Below are 10 crystals that contain indium with their elastic constant C12 and density. All values come from PBEsol calculations run in Quantum ESPRESSO.

```
crystal	structure	C12 (GPa)	density (g/cm³)
TaInNi2	Heusler	177.58	12.118
InCuO2	P6_3/mmc	79.87	6.444
AlInO3	P6_3/mmc	154.05	5.792
ScInO3	R-3	157.35	5.712
Al2Ga3InN6	P-4m2	58.12	5.475
ScAl2InN4	P4mm	60.83	5.453
Al2InSb2As	I-4m2	25.55	4.728
GaInP2	P3m1	48.96	4.518
LiInSi	half-Heusler	29.96	4.190
AlInS3	R3c	72.70	4.111
```

The density mostly follows the elastic constant C12. A crystal whose elastic constant C12 is higher usually also has a higher density. Compare AlInS3 and Al2InSb2As: the elastic constant C12 of AlInS3 is higher (72.70 GPa against 25.55 GPa), while its density of 4.111 g/cm³ is lower than the 4.728 g/cm³ of Al2InSb2As. Averaged over the 3 crystals that contain oxygen, the elastic constant C12 is 130.42 GPa. For the rest it is 67.67 GPa. At the two ends of the elastic constant C12 range are TaInNi2, with 177.58 GPa, and Al2InSb2As, with 25.55 GPa.